The table lists the minimum direct gap and volume per atom of 11 crystals that contain sulfur, calculated with PBE+D3(BJ) in VASP.

| crystal | minimum direct gap (eV) | volume per atom (Å³) |
|---|---|---|
| WMoS4 (Pm) | 1.6 | 17.276 |
| Zr4SeS7 (Pm) | 0.7 | 22.490 |
| W3MoSe4S4 (Pmm2) | 1.1 | 18.563 |
| Cd3HgS4 (Pm) | 0.7 | 25.376 |
| In8Te3Se3S2 (P3m1) | 0.2 | 30.800 |
| La4Te3S3 (R3m) | 1.0 | 32.293 |
| W3MoSe3S5 (Cm) | 1.3 | 18.299 |
| MgZn3Se2S2 (P3m1) | 1.8 | 21.754 |
| W2Mo2Se5S3 (Cm) | 1.2 | 18.852 |
| Mo2TeS3 (Cm) | 1.3 | 19.036 |
| Hf3Se2S4 (P3m1) | 1.3 | 22.411 |

At 32.293 Å³, the volume per atom of La4Te3S3 is the largest. At 17.276 Å³, that of WMoS4 is the smallest. As a tendency, the minimum direct gap is smaller where the volume per atom is larger. The tendency does not hold for MgZn3Se2S2 against W3MoSe4S4. With a volume per atom of 21.754 Å³ against 18.563 Å³, MgZn3Se2S2 still has a minimum direct gap of 1.8 eV, which is larger than the 1.1 eV of W3MoSe4S4. Averaged over the 5 crystals that contain molybdenum, the volume per atom is 18.405 Å³, against 25.854 Å³ for the others.